Each row of the table is one of 6 sheets that contain tin, with its electron affinity and ionisation energy as obtained from PBE calculations in CP2K 2026.2. Before these calculations, the structures had been relaxed with a different method, PBEsol.

```
crystal,electron affinity (eV),ionisation energy (eV)
Hf3SnS8,6.54,6.664
HfSnSeS3,6.40,6.485
Sn2SeS3,5.35,6.274
Pt3SnS8,4.79,6.190
Hf3SnSe7S,5.61,5.838
Sn2TeSe,3.34,3.971
```

As a general tendency, the electron affinity and the ionisation energy rise together: crystals whose electron affinity is larger usually have a higher ionisation energy. This does not hold for Hf3SnSe7S and Sn2SeS3. Although Hf3SnSe7S has the larger electron affinity of the two (5.61 eV against 5.35 eV), its ionisation energy is lower, at 5.838 eV against 6.274 eV. The 3 crystals that contain hafnium have a mean electron affinity of 6.18 eV, against 4.49 eV for the rest. The largest electron affinity in the table belongs to Hf3SnS8 (6.54 eV), and the smallest to Sn2TeSe (3.34 eV).